Electron affinity, minimum direct gap and ionisation energy of films that contain oxygen

This table holds calculated electron affinity, minimum direct gap and ionisation energy for 14 films that contain oxygen. The method was HSE06@PBE, and the program GPAW 26.7.0. Structural relaxation had been carried out earlier with PBE, not with the method of these calculations.

```
crystal         crystal structure                    film  electron affinity (eV)  minimum direct gap (eV)  ionisation energy (eV)
TaNO(010)                  P2_1/c                  10.1 Å                    2.26                      1.7                    4.01
Bi2SeO2(101)               I4/mmm                  11.2 Å                    3.08                      2.2                    5.14
Zr3S2O4(100)                    –   7 Å, S at the surface                    4.59                      2.6                    7.20
MgZn2CdO4(010)                 Cm                   5.1 Å                    4.10                      3.0                    7.13
BaO2(001)                  I4/mmm                  10.4 Å                    1.60                      4.1                    5.72
ZnBeO2(11-20)                P3m1                   7.4 Å                    3.23                      4.2                    7.48
NbInO4(001)                  P2/c                   5.2 Å                    3.80                      4.5                    8.21
ZrO2(010)                  Pca2_1                  10.2 Å                    3.18                      5.1                    8.20
HfO2(110)                I4_1/amd                   5.7 Å                    2.58                      5.4                    8.00
LiNbO3(10-11)                 R-3                  13.0 Å                    3.02                      5.6                    8.59
LiTaO3(11-20)                 R3c                   5.2 Å                    1.94                      5.6                    7.52
ZrGeO4(001)                     –  11 Å, O at the surface                    3.27                      5.6                    8.82
SiGeO4(010)                    Cc                   4.4 Å                    3.62                      6.2                    9.69
ZrHfO4(100)                 I-4m2                   8.1 Å                    2.09                      6.2                    7.96
```

A larger minimum direct gap mostly goes together with a higher ionisation energy in this table. Against the tendency, LiTaO3(11-20) shows a larger minimum direct gap than NbInO4(001) (5.6 eV against 4.5 eV) together with a lower ionisation energy (7.52 eV against 8.21 eV). Another exception is found for ZrHfO4(100) and LiNbO3(10-11). Although ZrHfO4(100) has the larger minimum direct gap (6.2 eV, against 5.6 eV for LiNbO3(10-11)), its ionisation energy of 7.96 eV is lower than that of LiNbO3(10-11), which is 8.59 eV.